### Computed values of ionisation energy and band gap for films with (10-10) faces

The table below lists the ionisation energy and band gap of 6 films with (10-10) faces, as calculated with HSE06 in VASP 6.6.1. The crystal structures had been relaxed with LDA before these calculations were made.

```json
[
  {"crystal": "InSb(10-10)", "crystal structure": "wurtzite", "film": "15.7 Å", "ionisation energy (eV)": 4.835, "band gap (eV)": 1.126},
  {"crystal": "AlAs(10-10)", "crystal structure": "wurtzite", "film": "6.9 Å", "ionisation energy (eV)": 5.833, "band gap (eV)": 2.251},
  {"crystal": "Al5InSb6(10-10)", "crystal structure": "P31m", "film": "19.6 Å", "ionisation energy (eV)": 5.157, "band gap (eV)": 1.441},
  {"crystal": "GeS2(10-10)", "crystal structure": "P3_221", "film": "11.5 Å", "ionisation energy (eV)": 6.855, "band gap (eV)": 3.026},
  {"crystal": "ZnS(10-10)", "crystal structure": "wurtzite", "film": "13.0 Å", "ionisation energy (eV)": 6.561, "band gap (eV)": 3.642},
  {"crystal": "InN(10-10)", "crystal structure": "wurtzite", "film": "6.1 Å", "ionisation energy (eV)": 5.607, "band gap (eV)": 1.360}
]
```

On the whole, a higher ionisation energy is accompanied by a larger band gap, though some exceptions occur. An exception to this is found in GeS2(10-10) and ZnS(10-10). The ionisation energy of GeS2(10-10) is higher (6.855 eV against 6.561 eV), yet its band gap is smaller, at 3.026 eV compared with 3.642 eV. Averaged over the 3 crystals that contain indium, the ionisation energy comes to 5.200 eV, against 6.416 eV for the crystals that do not. Of the crystals listed, GeS2(10-10) has the highest ionisation energy (6.855 eV), while InSb(10-10) has the lowest ionisation energy (4.835 eV).